# Calculated density and lattice parameter a for crystals of space group Pmn2_1 that contain tellurium

Using VASP 6.6.1 with PBE+D3(BJ), the density and lattice parameter a of 9 crystals of space group Pmn2_1 that contain tellurium were calculated, and they are listed in the following table. The mean atomic mass is taken from the formula, so it is not an output of the calculations.

| crystal | mean atomic mass (u) | density (g/cm³) | a (Å) |
|---|---|---|---|
| HfMoTe4 | 130.81 | 8.44 | 3.488 |
| ZrMoTe4 | 116.26 | 7.45 | 3.488 |
| VSbTe4 | 113.85 | 7.24 | 3.606 |
| Sb2TeSI2 | 109.50 | 5.75 | 4.137 |
| TiMoTe4 | 109.04 | 7.43 | 3.412 |
| Mo2TeSe3 | 92.74 | 7.36 | 3.331 |
| WMoTeS3 | 83.93 | 7.29 | 3.240 |
| V2TeSe3 | 77.73 | 6.32 | 3.330 |
| VMoTeS3 | 61.78 | 5.53 | 3.235 |

Sb2TeSI2 has the largest lattice parameter a in the table, 4.137 Å, and VMoTeS3 has the smallest, 3.235 Å. Crystals with a higher mean atomic mass mostly have a larger lattice parameter a as well. The tendency does not hold for HfMoTe4 and Sb2TeSI2. Although the mean atomic mass of HfMoTe4 is higher (130.81 u against 109.50 u), its lattice parameter a is smaller (3.488 Å against 4.137 Å).